### Table of mean nearest-neighbour distance and density of states near the Fermi level for films with (110) faces

Scope: 6 films with (110) faces. Quantities: mean nearest-neighbour distance and density of states near the Fermi level. Method: PBEsol, run in VASP.

| crystal | crystal structure | film | mean nearest-neighbour distance (Å) | DOS within 0.2 eV of the Fermi level (states/eV per atom) |
|---|---|---|---|---|
| NbC(110) | – | 13 Å, Nb at the surface | 2.17 | 0.44 |
| Ta2W(110) | – | 14 Å, W at the surface | 2.72 | 1.14 |
| Al5NiAg2(110) | Pmm2 | 7.0 Å | 2.58 | 0.30 |
| Hf3Ga2Ru5(110) | – | 11 Å, Ga at the surface | 2.64 | 0.36 |
| AlCo(110) | CsCl type | 4.0 Å | 2.45 | 1.48 |
| InNi(110) | CsCl type | 6.6 Å | 2.63 | 0.65 |

In this table, the density of states near the Fermi level and the mean nearest-neighbour distance show no clear relation. The extremes of mean nearest-neighbour distance are 2.72 Å for Ta2W(110) and 2.17 Å for NbC(110).